Listed here are 12 crystals of space group P6_3/mmc that contain arsenic together with their density and lattice parameter a, as calculated in UPET at the PET-MAD-S 1.6 level. Mean atomic masses are taken from the chemical formula rather than from the calculations.

```
crystal,density (g/cm³),a (Å),mean atomic mass (u)
K2InAs,3.46,5.33,67
K2LiAs,2.23,4.96,40
K2AgAs,3.75,4.86,65
SrAuAs,8.05,4.49,120
Li3As,2.50,4.36,24
AlAs,3.85,4.27,51
SrCuAs,5.62,4.25,75
ZrAs,6.71,3.85,83
LiBeAs,3.19,3.76,30
BeCuAs,5.63,3.73,49
Hf2AsP,10.30,3.71,116
TiAs,5.89,3.64,61
```

Crystals with a higher mean atomic mass generally have a higher density as well, though not without exception. The tendency does not hold for K2InAs and BeCuAs. Although K2InAs has a higher mean atomic mass (67 u, against 49 u for BeCuAs), its density of 3.46 g/cm³ is lower than the 5.63 g/cm³ of BeCuAs. Although the atoms of K2InAs are heavier, it is the less dense of the two, because they take up more room: 32.12 Å³ per atom against 14.50 Å³ for BeCuAs. Density is mean atomic mass divided by volume per atom, so the larger volume more than offsets the extra mass. Likewise, SrCuAs has a higher mean atomic mass than TiAs (75 u and 61 u respectively), although its density, 5.62 g/cm³, is lower than the 5.89 g/cm³ found for TiAs. Density is mean atomic mass over volume per atom. For SrCuAs the volume per atom is 22.27 Å³ and for TiAs it is 17.31 Å³, and this difference outweighs the heavier atoms of SrCuAs, which is why SrCuAs is the less dense of the pair.